What follows is a table of mean nearest-neighbour distance, maximum zone-centre phonon frequency without LO shift, minimum direct gap and density for 12 crystals of two elements, computed with PBEsol in the unnamed plane-wave code.

| crystal | structure | mean nearest-neighbour distance (Å) | max. phonon at Γ, no LO shift (cm⁻¹) | minimum direct gap (eV) | density (g/cm³) |
|---|---|---|---|---|---|
| GaCl2 | Pnna | 2.33 | 373.86 | 3.41 | 2.94 |
| Ga2O3 | P6_3/mmc | 1.95 | 695.92 | 2.09 | 6.07 |
| SnO2 | I4_1/amd | 2.06 | 720.58 | 1.91 | 6.07 |
| In2O3 | Pbca | 2.13 | 595.09 | 1.04 | 7.36 |
| Si3P4 | P31c | 2.24 | 523.10 | 0.74 | 2.48 |
| Na2O | Pn-3m | 2.16 | 427.63 | 0.66 | 1.65 |
| HgTe | P3_221 | 2.74 | 165.29 | 0.55 | 9.13 |
| Si3Ge | Pm | 2.36 | 493.87 | 0.52 | 3.16 |
| Si3Ge | P2/m | 2.36 | 494.35 | 0.50 | 3.16 |
| Sn3N4 | Fd-3m | 2.12 | 716.76 | 0.47 | 7.41 |
| OsGe | P2_13 | 2.44 | 310.09 | 0.40 | 15.00 |
| Al2O3 | P-4m2 | 1.94 | 789.45 | 0.32 | 3.31 |

The mean nearest-neighbour distance ranges from 1.94 Å for Al2O3 up to 2.74 Å for HgTe. As a rough guide, the crystals whose maximum zone-centre phonon frequency without LO shift is higher are mostly the ones whose mean nearest-neighbour distance is smaller. An example that does not fit is Si3Ge (P2/m), whose maximum zone-centre phonon frequency without LO shift of 494.35 cm⁻¹ is higher than the 427.63 cm⁻¹ of Na2O, while its mean nearest-neighbour distance, at 2.36 Å, is larger than the 2.16 Å of Na2O.